11 crystals of three elements. Columns: mean nearest-neighbour distance and effective electron mass. Values calculated with vdW-DF-cx, run in VASP. Note on mean atomic mass: derived from the formula only.

| crystal | structure | mean atomic mass (u) | mean nearest-neighbour distance (Å) | electron mass (mₑ) |
|---|---|---|---|---|
| Li2HCl | R-3m | 12.6 | 2.3212 | 0.480 |
| GeSiC2 | P-4m2 | 31.2 | 1.9245 | 0.304 |
| InBN2 | P3m1 | 38.4 | 1.7071 | 0.170 |
| YGaN2 | P3m1 | 46.7 | 2.0242 | 0.138 |
| ZrNCl | R-3m | 46.9 | 2.3320 | 0.859 |
| CuRhO2 | R-3m | 49.6 | 1.8875 | 0.532 |
| InCuO2 | R-3m | 52.6 | 1.9239 | 0.480 |
| ScAuO2 | R-3m | 68.5 | 2.0600 | 0.622 |
| Hf5SiN8 | R-3m | 73.8 | 2.0331 | 0.342 |
| LiSbTe2 | R-3m | 96.0 | 3.0035 | 0.149 |
| HgPbS2 | P-4m2 | 118.0 | 2.6427 | 0.266 |

In this set, effective electron mass does not follow mean atomic mass in any clear way.